All density of states near the Fermi level and Fermi velocity values for the 9 crystals that contain aluminium below were calculated in FLEUR at the LDA+SOC level. The geometries were taken from an earlier relaxation with PBEsol.

```
crystal  structure  DOS within 0.2 eV of the Fermi level (states/eV per atom)  mean Fermi velocity (×10⁵ m/s)
LaAlGe       P-6m2                                                       0.20                           3.372
BaAlGe       P-6m2                                                       0.58                           4.247
AlNiCu        P3m1                                                       0.52                           5.003
SrAlGe       P-6m2                                                       0.42                           5.924
Al2CuRu     P4/mmm                                                       0.30                           6.574
CaAlGe       P-6m2                                                       0.35                           6.698
Al2NiCu     P4/mmm                                                       0.22                           8.858
AlCuAg        P3m1                                                       0.32                           8.967
AlInAs2     P4/mmm                                                       0.36                           9.278
```

No evident connection between the density of states near the Fermi level and the Fermi velocity emerges from these data. Among the 4 crystals that contain germanium, the Fermi velocity averages 5.060 ×10⁵ m/s, whereas the others give a mean of 7.736 ×10⁵ m/s.